The table lists the density and mean nearest-neighbour distance of 9 crystals that contain aluminium. All values were calculated with r2SCAN in GPAW 26.7.0.

```
crystal            density (g/cm³)  mean nearest-neighbour distance (Å)
TiNbAl3Co3 (R-3m)             6.20                               2.6367
AlIn2P3 (Imm2)                4.06                               2.4309
Al4W (Cm)                     6.10                               2.6124
GaAlAs2 (Cm)                  4.46                               2.4579
Al2Ir (I4/mmm)                9.60                               2.6264
AlCoGe (P4_2/mmc)             6.05                               2.4174
AlIn2P2N (Imm2)               4.66                               2.2799
Al3As2P (Imm2)                3.28                               2.4046
AlP (zinc blende)             2.34                               2.3733
```

Crystals with a larger mean nearest-neighbour distance tend to have a higher density as well. Compare AlIn2P3 and AlIn2P2N. The mean nearest-neighbour distance is 2.4309 Å for AlIn2P3 and 2.2799 Å for AlIn2P2N, so AlIn2P3 has the larger mean nearest-neighbour distance. Still, its density of 4.06 g/cm³ is lower than the 4.66 g/cm³ of AlIn2P2N. In the table, 4 crystals contain phosphorus. Their mean density is 3.58 g/cm³, compared with 6.48 g/cm³ for the rest. Al2Ir has the highest density in the table, at 9.60 g/cm³. AlP has the lowest density, at 2.34 g/cm³.